For 16 films that contain nickel I calculated the mean nearest-neighbour distance and work function with LDA, using CP2K, and collected the results in the table below.

\begin{tabular}{lrrrr}
\hline
crystal & crystal structure & film & mean nearest-neighbour distance (Å) & work function (eV) \\
\hline
NiB(001) & Cmcm & 10.4 Å & 1.9057 & 5.426 \\
Al2Ni3Si(110) & – & 12 Å, Si at the surface & 2.3889 & 5.088 \\
CoNiSi4(110) & I4\_1/amd & 5.7 Å & 2.2705 & 5.076 \\
ZnNi2Cu(110) & Heusler & 4.0 Å & 2.3831 & 5.060 \\
Ni2AsP(11-20) & P-6m2 & 5.2 Å & 2.2231 & 5.057 \\
NiSi(001) & P2\_13 & 4.5 Å & 2.2438 & 4.897 \\
NiCu(11-20) & R-3m & 6.2 Å & 2.3656 & 4.852 \\
Al2GaNi2(11-20) & P3m1 & 8.0 Å & 2.3573 & 4.808 \\
NiTe(11-20) & NiAs type & 6.0 Å & 2.5008 & 4.787 \\
Ni2SiGe(010) & P2\_1/m & 5.0 Å & 2.2364 & 4.633 \\
NiSb(10-10) & NiAs type & 10.2 Å & 2.4958 & 4.598 \\
Al2Ni(100) & C2/m & 19.2 Å & 2.4359 & 4.475 \\
NiSn(001) & Pnma & 8.7 Å & 2.4889 & 4.466 \\
Ni3Sn2Bi2(001) & C2/m & 10.4 Å & 2.5408 & 4.439 \\
ZrNiSn(110) & half-Heusler & 10.7 Å & 2.5286 & 4.308 \\
LaNi2Si(11-20) & R-3m & 8.0 Å & 2.4216 & 3.918 \\
\hline
\end{tabular}

- The largest work function in the table belongs to NiB(001) (5.426 eV). The smallest belongs to LaNi2Si(11-20) (3.918 eV).
- On the whole, work function and mean nearest-neighbour distance move in opposite directions here. Where the work function is larger, the mean nearest-neighbour distance is usually smaller.
- Compare Al2Ni3Si(110) with Ni2SiGe(010). Although Al2Ni3Si(110) has the larger work function, 5.088 eV against 4.633 eV, its mean nearest-neighbour distance of 2.3889 Å is larger than that of Ni2SiGe(010), 2.2364 Å.
- The 3 crystals that contain tin have a mean work function of 4.404 eV, and the rest have a mean of 4.821 eV.